Calculated density of states near the Fermi level and net spin moment per atom for crystals that contain gadolinium

The table lists 11 crystals that contain gadolinium. For each, it gives the density of states near the Fermi level and net spin moment per atom. All values were calculated with LDA (VWN) in FLEUR. The geometries were not relaxed in this step. They had been relaxed with PBEsol before.

```
crystal	DOS within 0.2 eV of the Fermi level (states/eV per atom)	net moment per atom (μB)
GdAs (rock salt)	0.11	3.5
GdRu2Si2 (I4/mmm)	0.55	1.4
Gd2Pd2Pb (P4/mbm)	0.64	2.8
SmGd2AlN (P4/mmm)	2.63	4.0
GdCo3B2 (P6/mmm)	0.56	1.2
GdP (rock salt)	0.11	3.5
GdZn (CsCl type)	1.03	3.7
GdN (NiAs type)	0.05	3.5
GdN (rock salt)	0.06	3.5
Gd2MgGe2 (P4/mbm)	0.36	2.8
GdSn3 (Cu3Au type)	0.70	1.7
```

Sort the crystals by density of states near the Fermi level. The net spin moment per atom then shows no clear order. Split the table into two groups. The 3 crystals that contain nitrogen have a mean net spin moment per atom of 3.7 μB. The rest average 2.6 μB.